For 15 crystals that contain oxygen, the degree of spin polarisation near the Fermi level and density of states near the Fermi level were calculated with WC using FLEUR, and the results are collected in the table below. The crystal structures had been relaxed with r2SCAN before these calculations were carried out. No calculation was needed for the mean atomic mass, which is obtained from the formula.

| crystal | degree of spin polarisation (%) | mean atomic mass (u) | DOS within 0.2 eV of the Fermi level (states/eV per atom) |
|---|---|---|---|
| NiBiO3 (Imma) | 8.65 | 63 | 0.399 |
| Sr2ZrRuO6 (P4/mmm) | 14.64 | 46 | 0.340 |
| Ba2TiRuO6 (P4/mmm) | 18.12 | 52 | 0.377 |
| Fe2O3 (R-3c) | 19.47 | 32 | 1.261 |
| ZrRuPb2O6 (P4/mmm) | 21.79 | 70 | 0.357 |
| SrCaRu2O6 (I-42m) | 26.90 | 43 | 0.529 |
| SrNi2O3 (Cmmm) | 33.28 | 42 | 0.660 |
| CaRu2PbO6 (I-42m) | 33.60 | 55 | 0.594 |
| Sr2TaFeO6 (P4/mmm) | 46.55 | 51 | 0.262 |
| TaFePb2O6 (P4/mmm) | 49.76 | 75 | 0.306 |
| LaFeO3 (cubic perovskite) | 55.49 | 49 | 0.493 |
| LaCoO3 (cubic perovskite) | 80.09 | 49 | 0.848 |
| La2TiCoO6 (Fm-3m) | 98.21 | 48 | 0.237 |
| Ba2CoMoO6 (Fm-3m) | 99.79 | 53 | 0.452 |
| HfVO4 (P4/mmm) | 100.00 | 49 | 0.382 |

Knowing the degree of spin polarisation near the Fermi level of a crystal in this table tells us little about its density of states near the Fermi level. The highest degree of spin polarisation near the Fermi level here is that of HfVO4, 100.00 %, and the lowest is found for NiBiO3, 8.65 %. The 3 crystals that contain cobalt have a mean degree of spin polarisation near the Fermi level of 92.70 %, compared with 35.69 % for the others.